# Crystals that contain magnesium and their density and bulk modulus

The calculations used r2SCAN+D3(BJ) in GPAW 26.7.0 and cover 9 crystals that contain magnesium. For each, the table gives the density and bulk modulus.

```
crystal,structure,density (g/cm³),bulk modulus (GPa)
Mg3HgSe2S2,P3m1,4.119,55.70
LiMg2Ag,Heusler,3.807,51.57
LiMg2Hg,Heusler,5.699,51.22
Mg2Sn,antifluorite,3.671,48.47
Mg2Pb,antifluorite,5.454,44.66
Li3Mg5,Im-3m,1.455,31.75
LiMg,CsCl type,1.320,27.55
MgCl2,CdI2 type,2.413,25.37
Mg3ICl5,P31m,2.808,20.00
```

A higher density generally goes with a higher bulk modulus, although not in every case. A departure from this pattern appears for LiMg2Hg and Mg3HgSe2S2. The density is higher for LiMg2Hg (5.699 g/cm³) than for Mg3HgSe2S2 (4.119 g/cm³), yet the bulk modulus is lower for LiMg2Hg (51.22 GPa) than for Mg3HgSe2S2 (55.70 GPa). Of all crystals listed, LiMg2Hg has the highest density (5.699 g/cm³), while LiMg has the lowest density (1.320 g/cm³).